We start with 7 crystals that contain niobium. Their density of states near the Fermi level, formation energy and mean nearest-neighbour distance were calculated with r2SCAN in VASP 6.6.1, and the table shows the results.

```
crystal,DOS within 0.2 eV of the Fermi level (states/eV per atom),formation energy (eV/atom),mean nearest-neighbour distance (Å)
NbAlCo2 (P4/mmm),0.7,-0.284,2.5000
NbMo3 (P2_1/m),0.6,0.262,2.6357
Ta2Nb2VC5 (R3m),0.4,-0.667,2.1930
NbW6 (C2/m),0.4,-0.039,2.7349
Ta3NbO5 (Cm),0.3,-2.095,2.1146
ZrNb3N4 (C2/m),0.3,-1.394,2.1851
TaNbW2C2N2 (Pmm2),0.1,-0.755,2.2082
```

A larger mean nearest-neighbour distance and a higher formation energy tend to go together in these crystals, even if not every crystal fits the pattern. One exception is worth pointing out: NbW6 has a larger mean nearest-neighbour distance than NbMo3 (2.7349 Å against 2.6357 Å), but its formation energy is lower, −0.039 eV/atom compared with 0.262 eV/atom. It helps to split the table in two. Of the crystals, 3 contain tantalum, and their mean formation energy is −1.172 eV/atom, whereas the other crystals have a mean of −0.364 eV/atom. NbMo3 stands out with the highest formation energy in the table (0.262 eV/atom), while the lowest formation energy belongs to Ta3NbO5 (−2.095 eV/atom).